Data set: lattice parameter a and transverse speed of sound of crystals of the Cu3Au type

For each of 18 crystals of the Cu3Au type, the file records the lattice parameter a and transverse speed of sound as calculated with PET-OMat-S using UPET 0.3.1.

```
crystal   a (Å)  transverse speed of sound (km/s)
La3Sn    5.0417                             1.752
ThBi3    4.9770                             1.140
LaSn3    4.8172                             2.033
YTl3     4.7805                             1.245
Mg3Sn    4.4804                             2.287
CaAg3    4.4059                             1.097
LaPd3    4.2300                             2.118
ZnAu3    4.0960                             1.040
Pd3Pt    3.9429                             1.792
MnPt3    3.9228                             2.052
Pd3Ir    3.9131                             2.261
AgRh3    3.9037                             2.571
Al3Rh    3.8720                             3.098
CuIr3    3.8359                             2.044
VRu3     3.8000                             3.365
FeRu3    3.7379                             3.770
Ni3Au    3.6894                             2.349
AlCu3    3.6755                             2.527
```

On the whole, lattice parameter a and transverse speed of sound move in opposite directions: where the lattice parameter a is larger, the transverse speed of sound tends to be lower. The trend does not hold for LaSn3 and ZnAu3. Although LaSn3 has the larger lattice parameter a of the two (4.8172 Å versus 4.0960 Å), its transverse speed of sound of 2.033 km/s is higher than that of ZnAu3 (1.040 km/s). For CuIr3 and VRu3, the lattice parameter a is much the same, 3.8359 Å as against 3.8000 Å. The transverse speed of sound is not: 2.044 km/s for CuIr3 and 3.365 km/s for VRu3.